The density and volume per atom given below for 13 crystals of space group P3m1 come from calculations with PBE in GPAW 26.7.0. Unlike the other columns, the mean atomic mass comes straight from the chemical formula and was not calculated.

```
crystal,density (g/cm³),mean atomic mass (u),volume per atom (Å³)
Si7C,2.41,26,18.0
Al2GaN3,4.09,28,11.2
B2AsN,4.64,28,9.9
Al2InBP4,3.17,38,19.9
Cu4SeS3,4.78,54,18.6
Zn5CdTeS5,4.50,61,22.4
Ti3Ta3Al2C4,8.39,66,13.0
Ti3Al2W3C4,8.95,66,12.3
ScAlSb2,3.95,79,33.2
BaCd2SeC,6.20,91,24.3
AuPdSiSb,9.36,113,20.1
CdHg2Te3,6.80,149,36.5
CuPtIr,17.59,150,14.2
```

There is a general tendency for the mean atomic mass to be higher where the density is higher. Cu4SeS3 and ScAlSb2 go against this tendency: with a density of 4.78 g/cm³, Cu4SeS3 exceeds ScAlSb2 (3.95 g/cm³) in this respect, yet its mean atomic mass, 54 u, is lower than that of ScAlSb2, 79 u. The lower density of ScAlSb2 compared with Cu4SeS3 comes from its larger volume per atom, 33.2 Å³ against 18.6 Å³. Since density is mean atomic mass over volume per atom, this more than makes up for the heavier atoms of ScAlSb2. Ti3Al2W3C4 likewise breaks the pattern when set beside BaCd2SeC. With 8.95 g/cm³, its density is higher than the 6.20 g/cm³ of BaCd2SeC, but its mean atomic mass (66 u) is lower than that of BaCd2SeC (91 u). That BaCd2SeC is less dense than Ti3Al2W3C4 while having heavier atoms follows from the larger volume per atom of BaCd2SeC, 24.3 Å³ against 12.3 Å³, as density is mean atomic mass over volume per atom.

With PBE, calculated volumes are usually a little larger than measured, so the densities come out slightly low.